## Results for carbon-doped crystals that contain germanium: distance to the site's neighbours, maximum gap near the Fermi level and change in volume per atom

Listed are 9 carbon-doped crystals that contain germanium with their distance to the site's neighbours, maximum gap near the Fermi level and change in volume per atom, each calculated with PBE in GPAW 26.7.0.

```
crystal   crystal structure                                                             defect  mean distance to neighbours (Å)  max. gap near the Fermi level (eV)  change in volume (%)
SiGeN2O                  Cm                                          C-doped, cell of 30 atoms                             1.88                                2.00                   1.1
Si2GeN4                 R3m                                          C-doped, cell of 28 atoms                             1.95                                1.66                   1.0
GeS                     R3m  C-doped, −3% biaxial strain in the (0001) plane, cell of 32 atoms                             1.75                                0.69                   1.0
Si3Ge3N8               Imm2                                          C-doped, cell of 28 atoms                             1.96                                1.29                   1.0
Ge5SnN8                R-3m                                          C-doped, cell of 28 atoms                             2.07                                0.56                   0.9
Si5GeN8                  Pm                                          C-doped, cell of 42 atoms                             1.84                                2.71                   0.8
SiGe                   P3m1                                          C-doped, cell of 54 atoms                             2.08                                0.32                  −2.3
Si5Ge                  P3m1                                          C-doped, cell of 36 atoms                             2.01                                0.48                  −3.8
Si7Ge3                 Imm2                                          C-doped, cell of 30 atoms                             2.01                                0.51                  −4.6
```

In the table, the largest maximum gap near the Fermi level belongs to C-doped Si5GeN8 (2.71 eV) and the smallest maximum gap near the Fermi level to C-doped SiGe (0.32 eV). On the whole, the distance to the site's neighbours falls as the maximum gap near the Fermi level rises, though not in every case. The tendency does not hold for C-doped SiGeN2O and C-doped GeS: the maximum gap near the Fermi level of C-doped SiGeN2O is larger (2.00 eV against 0.69 eV), but its distance to the site's neighbours, 1.88 Å, is larger than that of C-doped GeS, 1.75 Å. The mean maximum gap near the Fermi level is 1.64 eV for the 5 crystals that contain nitrogen and 0.50 eV for all others.